## Band gaps calculated for crystals that contain cadmium

Calculations with r2SCANh in the unnamed code give the band gaps of the 8 crystals that contain cadmium listed in the table below. The structures used here are not relaxed with the present method but had been relaxed earlier with PBE. The mean atomic mass needs no calculation of this kind, since the formula determines it.

```
crystal,mean atomic mass (u),band gap (eV)
Mg2ZnCdO4 (Cm),36.30,2.636
ZnCdCu2F8 (Cccm),38.07,3.769
Mg2ZnCdSe4 (Cm),67.79,2.628
CdS (wurtzite),72.23,2.157
Cd4SeS3 (P3m1),78.10,1.701
Mg2ZnCdTe4 (Cm),92.10,2.366
CdSe (wurtzite),95.69,1.566
CdTe (wurtzite),120.00,1.617
```

On the whole, the band gap is smaller where the mean atomic mass is higher. This is a tendency, not a strict law. The tendency does not hold for ZnCdCu2F8 and Mg2ZnCdO4. Here the crystal with the higher mean atomic mass, ZnCdCu2F8 (38.07 u against 36.30 u), has the larger band gap: 3.769 eV against 2.636 eV.